# Computed mean nearest-neighbour distance, density of states near the Fermi level, density and Fermi velocity for crystals that contain titanium

The 6 crystals that contain titanium in the table were treated with PBEsol+SOC in VASP, and their mean nearest-neighbour distance, density of states near the Fermi level, density and Fermi velocity are given as calculated.

```
crystal  structure  mean nearest-neighbour distance (Å)  DOS within 0.2 eV of the Fermi level (states/eV per atom)  density (g/cm³)  mean Fermi velocity (×10⁵ m/s)
TiMo3        Fm-3m                               2.7032                                                       0.77              9.2                            5.72
TiRu     CsCl type                               2.6364                                                       0.26              8.8                            6.87
TiMoN2       P-3m1                               2.1280                                                       0.27              7.4                            3.63
TiSe       WC type                               2.5714                                                       0.21              6.4                            2.25
TiH2      fluorite                               1.8948                                                       0.56              4.0                            1.91
TiAl3       I4/mmm                               2.6993                                                       0.44              3.4                            4.60
```

Ordered by Fermi velocity, the crystals fall roughly into the same order of mean nearest-neighbour distance. TiRu is an exception: its Fermi velocity is higher than that of TiMo3 (6.87 ×10⁵ m/s against 5.72 ×10⁵ m/s), yet its mean nearest-neighbour distance is smaller (2.6364 Å against 2.7032 Å).